# Crystals that contain nitrogen and their calculated density, volume per atom and formation energy

Calculations with PBEsol, carried out in GPAW 26.7.0, provide the density, volume per atom and formation energy of the 15 crystals that contain nitrogen listed in the table below. Whereas the other quantities were calculated, the mean atomic mass is fixed by the chemical formula.

```
crystal	structure	density (g/cm³)	volume per atom (Å³)	mean atomic mass (u)	formation energy (eV/atom)
WN	P6_3mc	16.50	10.0	99	-0.4016
RuMoN2	P6_3/mmc	9.63	9.7	56	-0.0873
TaWCN	Cm	15.44	10.5	98	-0.7025
RuMoCN	P3m1	9.41	9.8	56	-0.0214
Hf3Si3N8	P-6	6.43	13.5	52	-1.1766
RbN2	I4/mmm	3.03	20.7	38	-0.1831
ZrNb5N6	P-6m2	8.38	10.6	53	-1.4364
ScGaN2	P4/mmm	5.66	10.5	36	-1.0473
TaW2N3	R32	15.96	10.2	98	-0.6426
Ge3Sn3N8	R3	6.25	13.0	49	0.1120
YScN2	C2	5.29	12.7	40	-1.9150
ZrMo3N4	P-6m2	8.81	10.2	54	-0.7102
ZrMoCN	P-3m1	7.84	11.3	53	-0.5311
TaNb2VN4	Pmm2	9.72	10.1	59	-1.3157
AgNO2	Imm2	4.76	13.4	38	-0.1674
```

As a general tendency, rather than a rule, the crystals with a higher density are also those with a higher mean atomic mass. The tendency does not hold for ScGaN2 and RbN2. The density is 5.66 g/cm³ for ScGaN2 and 3.03 g/cm³ for RbN2, but the mean atomic mass of ScGaN2, 36 u, is lower than the 38 u of RbN2. Since density is the mean atomic mass divided by the volume per atom, heavier atoms can be offset by a larger volume. This is the case for RbN2, whose volume per atom of 20.7 Å³ exceeds the 10.5 Å³ of ScGaN2, so that RbN2 is the less dense crystal. Of the crystals in the table, WN has the highest density (16.50 g/cm³) and RbN2 the lowest (3.03 g/cm³). Separating the 3 crystals that contain tungsten from the remainder gives mean values of the density of 15.97 g/cm³ and 7.10 g/cm³, respectively.